For 8 crystals that contain carbon, the density, mean nearest-neighbour distance and formation energy given below were calculated with PET-OMat-S using UPET 0.3.1.

<table>
<tr><th>crystal</th><th>structure</th><th>density (g/cm³)</th><th>mean nearest-neighbour distance (Å)</th><th>formation energy (eV/atom)</th></tr>
<tr><td>BaCN2</td><td>R-3m</td><td>3.50</td><td>1.6419</td><td>−0.89</td></tr>
<tr><td>MgCN2</td><td>I-42d</td><td>1.87</td><td>1.4388</td><td>−0.64</td></tr>
<tr><td>HfMo2CN2</td><td>I4/mmm</td><td>10.45</td><td>2.1394</td><td>−0.49</td></tr>
<tr><td>Cr3RuCN3</td><td>P3m1</td><td>7.44</td><td>1.9947</td><td>−0.22</td></tr>
<tr><td>TaNbCr4C6</td><td>Pmmm</td><td>7.87</td><td>2.0627</td><td>−0.03</td></tr>
<tr><td>Pt4C</td><td>Pm-3m</td><td>18.27</td><td>2.2527</td><td>0.44</td></tr>
<tr><td>Ga3InC3</td><td>P-6m2</td><td>5.91</td><td>2.0454</td><td>0.65</td></tr>
<tr><td>SnPb3C2</td><td>C222_1</td><td>8.37</td><td>2.4663</td><td>1.19</td></tr>
</table>

Among these crystals, BaCN2 has the lowest formation energy, −0.89 eV/atom, while that of SnPb3C2 is highest, 1.19 eV/atom. Comparing any two crystals, the one with the higher formation energy usually has the larger mean nearest-neighbour distance too.

For Ga3InC3 and HfMo2CN2, the formation energy is 0.65 eV/atom and −0.49 eV/atom, and the mean nearest-neighbour distance is 2.0454 Å and 2.1394 Å. Here the crystal with the higher formation energy has the smaller mean nearest-neighbour distance, against the tendency. Averaged over the 4 crystals that contain nitrogen, the formation energy is −0.56 eV/atom. For the remaining crystals the mean is 0.56 eV/atom.